# Calculated product of resistivity and mean free path, minimum optical phonon frequency, electron–phonon coupling constant and phonon-limited resistivity at 300 K of crystals that contain titanium

The table below lists the product of resistivity and mean free path, minimum optical phonon frequency, electron–phonon coupling constant and phonon-limited resistivity at 300 K of 12 crystals that contain titanium, calculated with PBEsol in the unnamed plane-wave code.

```json
[
  {"crystal": "Ti3Mo2", "structure": "R-3m", "resistivity × mean free path (×10⁻¹⁶ Ω m²)": 8.674, "min. optical phonon at Γ (cm⁻¹)": 152.4, "electron–phonon coupling λ": 0.8, "resistivity from phonons at 300 K (μΩ cm)": 46.7},
  {"crystal": "Ti2AlCu", "structure": "P4mm", "resistivity × mean free path (×10⁻¹⁶ Ω m²)": 11.903, "min. optical phonon at Γ (cm⁻¹)": 156.1, "electron–phonon coupling λ": 0.7, "resistivity from phonons at 300 K (μΩ cm)": 58.5},
  {"crystal": "TiAlNi2", "structure": "Heusler", "resistivity × mean free path (×10⁻¹⁶ Ω m²)": 8.879, "min. optical phonon at Γ (cm⁻¹)": 116.2, "electron–phonon coupling λ": 0.6, "resistivity from phonons at 300 K (μΩ cm)": 45.1},
  {"crystal": "TiCu2", "structure": "P6/mmm", "resistivity × mean free path (×10⁻¹⁶ Ω m²)": 8.511, "min. optical phonon at Γ (cm⁻¹)": 80.7, "electron–phonon coupling λ": 0.5, "resistivity from phonons at 300 K (μΩ cm)": 22.6},
  {"crystal": "TiVC2", "structure": "R-3m", "resistivity × mean free path (×10⁻¹⁶ Ω m²)": 10.414, "min. optical phonon at Γ (cm⁻¹)": 236.6, "electron–phonon coupling λ": 0.5, "resistivity from phonons at 300 K (μΩ cm)": 22.8},
  {"crystal": "Ti3Ru2Mo", "structure": "P4/mmm", "resistivity × mean free path (×10⁻¹⁶ Ω m²)": 9.080, "min. optical phonon at Γ (cm⁻¹)": 107.0, "electron–phonon coupling λ": 0.4, "resistivity from phonons at 300 K (μΩ cm)": 12.6},
  {"crystal": "Hf2TiC2N", "structure": "P3m1", "resistivity × mean free path (×10⁻¹⁶ Ω m²)": 14.158, "min. optical phonon at Γ (cm⁻¹)": 117.2, "electron–phonon coupling λ": 0.3, "resistivity from phonons at 300 K (μΩ cm)": 14.5},
  {"crystal": "Ti3CdC", "structure": "Pm-3m", "resistivity × mean free path (×10⁻¹⁶ Ω m²)": 14.084, "min. optical phonon at Γ (cm⁻¹)": 161.2, "electron–phonon coupling λ": 0.3, "resistivity from phonons at 300 K (μΩ cm)": 32.5},
  {"crystal": "TiSi2", "structure": "Fddd", "resistivity × mean free path (×10⁻¹⁶ Ω m²)": 12.121, "min. optical phonon at Γ (cm⁻¹)": 188.9, "electron–phonon coupling λ": 0.3, "resistivity from phonons at 300 K (μΩ cm)": 10.9},
  {"crystal": "TiAl2Co", "structure": "P4/mmm", "resistivity × mean free path (×10⁻¹⁶ Ω m²)": 9.767, "min. optical phonon at Γ (cm⁻¹)": 192.3, "electron–phonon coupling λ": 0.3, "resistivity from phonons at 300 K (μΩ cm)": 16.2},
  {"crystal": "TiNbSi3Ge", "structure": "C2", "resistivity × mean free path (×10⁻¹⁶ Ω m²)": 20.713, "min. optical phonon at Γ (cm⁻¹)": 148.4, "electron–phonon coupling λ": 0.2, "resistivity from phonons at 300 K (μΩ cm)": 12.3},
  {"crystal": "TiAlAg", "structure": "I4mm", "resistivity × mean free path (×10⁻¹⁶ Ω m²)": 15.724, "min. optical phonon at Γ (cm⁻¹)": 133.7, "electron–phonon coupling λ": 0.2, "resistivity from phonons at 300 K (μΩ cm)": 14.8}
]
```

Crystals with a larger electron–phonon coupling constant mostly have a higher phonon-limited resistivity at 300 K as well, though not in every case. Against the tendency, TiSi2 shows a larger electron–phonon coupling constant than TiAlAg (0.3 vs. 0.2), while its phonon-limited resistivity at 300 K is lower (10.9 μΩ cm vs. 14.8 μΩ cm). At the top of the phonon-limited resistivity at 300 K range sits Ti2AlCu with 58.5 μΩ cm. At the bottom is TiSi2 with 10.9 μΩ cm.